The table below lists the lattice parameter a and density of 11 crystals of space group P-3m1 that contain nitrogen, calculated with LDA in CP2K 2026.2. The mean atomic mass was not a result of the calculations. It followed from the chemical formula.

| crystal | mean atomic mass (u) | a (Å) | density (g/cm³) |
|---|---|---|---|
| YSc2N3 | 36.8 | 3.2268 | 5.1 |
| Zr2CN | 52.1 | 3.1851 | 7.2 |
| FeBN2 | 23.7 | 2.5992 | 4.1 |
| YAl5N6 | 25.7 | 2.9396 | 4.7 |
| AlBN2 | 16.5 | 2.8302 | 2.3 |
| Ti4Al2CN | 33.9 | 2.9798 | 4.4 |
| ScBN2 | 20.9 | 2.8850 | 3.7 |
| Sc2BN3 | 23.8 | 2.9669 | 4.4 |
| YGa5N6 | 43.5 | 3.0663 | 7.2 |
| Ga2InN3 | 49.4 | 3.0730 | 7.9 |
| Y2InN3 | 55.8 | 3.3801 | 6.9 |

Y2InN3 came out with the largest lattice parameter a, 3.3801 Å. At the other end, FeBN2 gave 2.5992 Å. Crystals with a higher mean atomic mass generally had a larger lattice parameter a as well. Against the tendency, Ga2InN3 shows a higher mean atomic mass than YSc2N3 (49.4 u vs. 36.8 u), while its lattice parameter a is smaller (3.0730 Å vs. 3.2268 Å). Averaged over the 4 crystals that contain boron, the lattice parameter a was 2.8203 Å. For the rest it was 3.1215 Å.